## Computed density, mean nearest-neighbour distance and band gap for crystals of space group I-4 that contain sulfur

For this table we took 15 crystals of space group I-4 that contain sulfur and ran PBEsol calculations in GPAW to get their density, mean nearest-neighbour distance and band gap. The mean atomic mass column came from the formulas, not from the calculations.

| crystal | density (g/cm³) | mean atomic mass (u) | mean nearest-neighbour distance (Å) | band gap (eV) |
|---|---|---|---|---|
| Cd4TeSeS2 | 5.43 | 90 | 2.572 | 0.7 |
| SnPbS4 | 4.59 | 76 | 2.426 | 0.8 |
| GaCdBiS4 | 4.87 | 74 | 2.399 | 1.3 |
| ZnHgSnS4 | 5.12 | 73 | 2.372 | 1.2 |
| In2CdS4 | 4.45 | 67 | 2.478 | 1.4 |
| CuAgHgSiS4 | 5.41 | 66 | 2.265 | 0.4 |
| ZnAg2SnS4 | 4.92 | 66 | 2.382 | 0.4 |
| GaCdSbS4 | 4.17 | 62 | 2.391 | 0.8 |
| ZnCuAgSnS4 | 4.82 | 60 | 2.329 | 0.0 |
| ZnHgSiS4 | 4.72 | 60 | 2.234 | 1.6 |
| GeSnS4 | 3.48 | 53 | 2.262 | 2.0 |
| InAsS4 | 3.52 | 53 | 2.239 | 1.6 |
| ScInCu2S4 | 4.19 | 52 | 2.334 | 1.2 |
| GaAsS4 | 3.24 | 45 | 2.213 | 1.5 |
| Al2CuAgS4 | 3.78 | 44 | 2.299 | 1.6 |

Looking down the mean nearest-neighbour distance column, Cd4TeSeS2 came out on top with 2.572 Å, while GaAsS4 was at the other end with 2.213 Å. As a tendency rather than a strict rule, the crystals with the higher mean atomic masses also had the larger mean nearest-neighbour distances. ZnHgSiS4 and Al2CuAgS4 were among the cases that broke the trend. With 60 u, ZnHgSiS4 had a mean atomic mass that was higher than the 44 u of Al2CuAgS4, and still its mean nearest-neighbour distance of 2.234 Å was smaller than the 2.299 Å of Al2CuAgS4. As a rule, PBEsol underestimates band gaps compared with measurement.